Crystals of space group P31m that contain oxygen: lattice parameter a and density

The table that follows gathers 9 crystals of space group P31m that contain oxygen together with their lattice parameter a and density. The values are not measured but calculated, with SevenNet-0 as implemented in SevenNet.

```json
[
  {"crystal": "Na2SO", "a (Å)": 7.1661, "density (g/cm³)": 2.1},
  {"crystal": "Na2SeO", "a (Å)": 7.3952, "density (g/cm³)": 2.9},
  {"crystal": "Mg3Zn2CdO6", "a (Å)": 5.8229, "density (g/cm³)": 4.4},
  {"crystal": "Mg2Zn3CdO6", "a (Å)": 5.8143, "density (g/cm³)": 4.8},
  {"crystal": "MgZn5O6", "a (Å)": 5.6980, "density (g/cm³)": 5.0},
  {"crystal": "MgZn3Cd2O6", "a (Å)": 5.9024, "density (g/cm³)": 5.4},
  {"crystal": "MgCd5O6", "a (Å)": 6.2350, "density (g/cm³)": 5.8},
  {"crystal": "LuY2Bi3O9", "a (Å)": 6.5015, "density (g/cm³)": 8.5},
  {"crystal": "Lu2YBi3O9", "a (Å)": 6.4595, "density (g/cm³)": 9.3}
]
```

Between lattice parameter a and density the table shows no evident connection. No crystal in the table exceeds Na2SeO in lattice parameter a (7.3952 Å), and none falls below MgZn5O6 (5.6980 Å). I have separated the 5 crystals that contain magnesium from the rest. Their mean lattice parameter a is 5.8945 Å, against 6.8806 Å for the others.